For 11 crystals that contain nitrogen, I give the minimum optical phonon frequency and formation energy below. These are calculated values, obtained with PET-OMat-S as implemented in UPET 0.3.1.

```
crystal        structure  min. optical phonon at Γ (cm⁻¹)  formation energy (eV/atom)
MgAuN       half-Heusler                             -241                        0.33
Nb6C5N              C2/m                              109                       -0.61
Y2ScInN4            R-3m                               90                       -1.30
ScGaInN3            Imm2                              114                       -0.67
Sc4InN5             Immm                              116                       -1.50
TiCdSbN             P3m1                               55                       -0.05
Al2B2SbN3             Cm                               12                       -0.50
Sc4Al3InN8          C2/m                              101                       -1.34
In4SbPN2              Cm                               35                        0.19
MgSiN2            Pna2_1                              213                       -1.23
Ga3In4N7             R3m                               44                       -0.13
```

For formation energy, the range runs from -1.50 eV/atom for Sc4InN5 up to 0.33 eV/atom for MgAuN. Where the minimum optical phonon frequency is higher, the formation energy is usually lower.

Compare Nb6C5N with Y2ScInN4: Nb6C5N has the higher minimum optical phonon frequency (109 cm⁻¹ versus 90 cm⁻¹), but a formation energy (-0.61 eV/atom) that is higher than that of Y2ScInN4 (-1.30 eV/atom). ScGaInN3 and Sc4InN5 have nearly the same minimum optical phonon frequency (114 cm⁻¹ and 116 cm⁻¹), but clearly different formation energies: -0.67 eV/atom and -1.50 eV/atom.

Reading the table: frequencies below zero stand for imaginary modes, and a structure with such a mode is not stable in this form.